# Calculated substitution energy and density of states near the Fermi level of tungsten-doped crystals

This table covers 18 tungsten-doped crystals. Their substitution energy and density of states near the Fermi level were calculated with PBE using VASP.

```
crystal      crystal structure                     defect  substitution energy (eV)  DOS within 0.4 eV of the Fermi level (states/eV per atom)
Cu3AsSe4                 I-42m  W-doped, cell of 32 atoms                      0.16                                                       0.39
Ti3Al2Mo3C4               P3m1  W-doped, cell of 48 atoms                      0.22                                                       0.42
TaMoCN                    P3m1  W-doped, cell of 32 atoms                      0.47                                                       0.33
TiSi2                     Fddd  W-doped, cell of 36 atoms                      0.55                                                       0.33
TiNbCo4                  F-43m  W-doped, cell of 24 atoms                      0.72                                                       1.54
Ti6TaVC4                    Cm  W-doped, cell of 24 atoms                      0.91                                                       0.71
Ti2NbAlC2                 P3m1  W-doped, cell of 48 atoms                      0.96                                                       0.33
Nb8N5                     Cmmm  W-doped, cell of 26 atoms                      1.42                                                       0.54
VMoN2                 P6_3/mmc  W-doped, cell of 32 atoms                      1.55                                                       0.32
HfTiCN                  P4/mmm  W-doped, cell of 32 atoms                      2.38                                                       0.31
Hf2NbN3                  P-3m1  W-doped, cell of 24 atoms                      2.43                                                       0.35
HfTi2CN2                  P3m1  W-doped, cell of 24 atoms                      2.47                                                       0.38
Ta2NbN3                    P-6  W-doped, cell of 36 atoms                      2.50                                                       0.17
TiSiN2                    R-3m  W-doped, cell of 28 atoms                      3.10                                                       0.25
Hf2Ta2CN3                P-6m2  W-doped, cell of 32 atoms                      3.39                                                       0.32
ZrHfTi2N4                 Cmmm  W-doped, cell of 32 atoms                      3.45                                                       0.43
Zr2HfN3                 I4/mmm  W-doped, cell of 30 atoms                      3.75                                                       0.33
NaAg2              cubic Laves  W-doped, cell of 24 atoms                      5.52                                                       0.50
```

Across these crystals, substitution energies and densities of states near the Fermi level vary without evident connection. Among the 3 crystals that contain molybdenum, the substitution energy averages 0.75 eV. The remaining crystals average 2.25 eV. The substitution energy ranges from 0.16 eV for W-doped Cu3AsSe4 to 5.52 eV for W-doped NaAg2.